Entries: 10 crystals of two elements. Columns: density of states near the Fermi level and Fermi velocity, as calculated with PBE+D3(BJ) in Quantum ESPRESSO. Structures were relaxed beforehand with PBE. The atomic mass column is taken from the formula and was not calculated.

| crystal | mean atomic mass (u) | DOS within 0.2 eV of the Fermi level (states/eV per atom) | mean Fermi velocity (×10⁵ m/s) |
|---|---|---|---|
| NaS (NiAs type) | 28 | 0.764 | 4.09 |
| LiHg (WC type) | 104 | 0.431 | 9.24 |
| InAs (rock salt) | 95 | 0.604 | 8.08 |
| NaS (CsCl type) | 28 | 0.936 | 4.79 |
| InAu (Cmmm) | 156 | 0.408 | 9.11 |
| NaS (zinc blende) | 28 | 3.012 | 1.17 |
| AlAs (rock salt) | 51 | 0.423 | 7.44 |
| Si3C (R3m) | 24 | 0.185 | 6.41 |
| GePb (zinc blende) | 140 | 0.197 | 7.91 |
| CaGe2 (I4/mmm) | 62 | 0.438 | 8.65 |

As a rule, though not without exceptions, a crystal with a higher Fermi velocity also has a higher mean atomic mass. Not every pair follows this. For Si3C the Fermi velocity is 6.41 ×10⁵ m/s, for NaS (NiAs type) it is 4.09 ×10⁵ m/s, yet the mean atomic mass of Si3C, at 24 u, is lower than the 28 u of NaS (NiAs type). Of the entries, 3 contain sulfur. Their Fermi velocity averages 3.35 ×10⁵ m/s, that of the others 8.12 ×10⁵ m/s. LiHg has the highest Fermi velocity (9.24 ×10⁵ m/s), NaS (zinc blende) the lowest (1.17 ×10⁵ m/s).